### Results for crystals of space group P2_1 that contain silicon: formation energy, lattice parameter a, density and density of states near the Fermi level

For 12 crystals of space group P2_1 that contain silicon, formation energy, lattice parameter a, density and density of states near the Fermi level were calculated with PBEsol in GPAW. The table sums up what came out.

```
crystal   formation energy (eV/atom)  a (Å)  density (g/cm³)  DOS within 0.2 eV of the Fermi level (states/eV per atom)
VCrSi2                        −0.436   4.62            5.323                                                        0.8
VMnSi2                        −0.501   4.59            5.557                                                        0.8
NbGaSi2                       −0.208   4.75            6.044                                                        0.3
CrMoSi2                       −0.358   4.71            6.477                                                        0.9
CoNiSi2                       −0.617   4.42            6.643                                                        0.4
FeMoSi2                       −0.430   4.66            6.829                                                        0.8
CoPdSi2                       −0.504   4.60            7.506                                                        0.4
CoRuSi2                       −0.644   4.57            7.513                                                        0.6
CoPdSiGe                      −0.364   4.69            8.502                                                        0.5
Pd2SiGe                       −0.430   4.97            8.722                                                        0.3
CoReSi2                       −0.461   4.65           10.145                                                        0.4
Re2SiGe                       −0.124   4.82           13.995                                                        0.7
```

Sorting by formation energy mostly sorts by lattice parameter a as well: crystals with a higher formation energy generally show a larger lattice parameter a. CrMoSi2 and Pd2SiGe are a case where it does not hold. CrMoSi2 has −0.358 eV/atom for formation energy and Pd2SiGe has −0.430 eV/atom, yet the lattice parameter a of CrMoSi2 is smaller, at 4.71 Å against 4.97 Å. The lattice parameter a is largest for Pd2SiGe, at 4.97 Å, and smallest for CoNiSi2, at 4.42 Å.